Band gap, electron affinity and ionisation energy of sheets that contain chlorine from calculation

For 14 sheets that contain chlorine, the band gap, electron affinity and ionisation energy given in the table were obtained from HSE06@PBE calculations performed with GPAW. All calculations were carried out on structures that had been relaxed beforehand using PBE+D3(BJ).

| crystal | form | band gap (eV) | electron affinity (eV) | ionisation energy (eV) |
|---|---|---|---|---|
| LuYCl6 | 3 layers | 6.380 | 2.81 | 9.19 |
| CaCdCl4 | 2 layers | 5.306 | 3.67 | 8.98 |
| AlClO | single layer | 7.372 | 1.51 | 8.89 |
| ZnCd2Cl6 | 2 layers | 5.160 | 3.70 | 8.86 |
| ZnCdCl4 | 2 layers | 5.213 | 3.57 | 8.78 |
| CdGeCl6 | single layer | 3.876 | 4.84 | 8.72 |
| NaNbCl6 | single layer | 3.932 | 4.68 | 8.61 |
| BeCl2 | 3 layers | 7.237 | 1.24 | 8.48 |
| Cd3HgBr3Cl5 | single layer | 3.877 | 4.31 | 8.19 |
| LiBiCl4 | 3 layers | 3.771 | 4.33 | 8.10 |
| ZrSnN2Cl2 | 2 layers | 2.583 | 5.26 | 7.84 |
| Al2PCl | 2 layers | 1.246 | 5.15 | 6.40 |
| In2NCl | single layer | 1.819 | 4.26 | 6.08 |
| NbS2Cl2 | single layer | 2.524 | 3.44 | 5.97 |

In general, a higher ionisation energy goes along with a larger band gap in this set. For ZnCd2Cl6 and BeCl2 the tendency does not hold. With 8.86 eV, the ionisation energy of ZnCd2Cl6 is higher than the 8.48 eV of BeCl2, yet its band gap, 5.160 eV, is smaller than 7.237 eV.